The table lists the volumes per atom of 13 crystals of space group P4/mmm, calculated with LDA in the unnamed plane-wave code. The mean atomic mass is taken from the formula, not from any calculation.

```
crystal  mean atomic mass (u)  volume per atom (Å³)
VIr                    121.58                  13.2
FeSi2                   37.34                  11.8
InSb                   118.29                  27.3
CdPt                   153.75                  16.2
NbRu                    96.99                  15.2
ZnPt                   130.23                  13.6
NaBi                   115.98                  26.5
KRh                     71.00                  18.8
TiHg                   124.23                  17.3
MnIr                   123.58                  12.1
NbRh                    97.91                  15.0
HgPt                   197.84                  16.7
NiPt                   126.89                  12.5
```

Knowing the mean atomic mass says little here about the volume per atom.